**Calculated volume per atom, effective hole mass and effective electron mass of crystals that contain selenium**

The calculations used PBE+rVV10L as implemented in VASP. They were carried out for 7 crystals that contain selenium. The table gives the resulting volume per atom, effective hole mass and effective electron mass. The column of mean atomic mass was not calculated. It is derived from each formula.

```
crystal	structure	volume per atom (Å³)	hole mass (mₑ)	mean atomic mass (u)	electron mass (mₑ)
WMoTe2Se2	P-6m2	23.053	0.636	115.5	0.68
Mo2TeSeS2	P3m1	20.521	1.139	77.1	0.66
MoSeS	P-6m2	19.446	0.904	69.0	0.63
WMoSe4	P-6m2	20.840	1.000	99.3	0.54
WMoTe2Se2	P3m1	22.980	1.170	115.5	0.51
CaSe	rock salt	26.022	0.392	59.5	0.39
Ga3InSe4	P3m1	26.578	0.199	80.0	0.10
```

The volume per atom and the effective hole mass tend to move in opposite directions. This holds for most entries. An exception appears with WMoTe2Se2 (P3m1) and MoSeS. With 22.980 Å³, WMoTe2Se2 (P3m1) has the larger volume per atom, while MoSeS has 19.446 Å³. The effective hole mass of WMoTe2Se2 (P3m1), 1.170 mₑ, is larger than the 0.904 mₑ of MoSeS.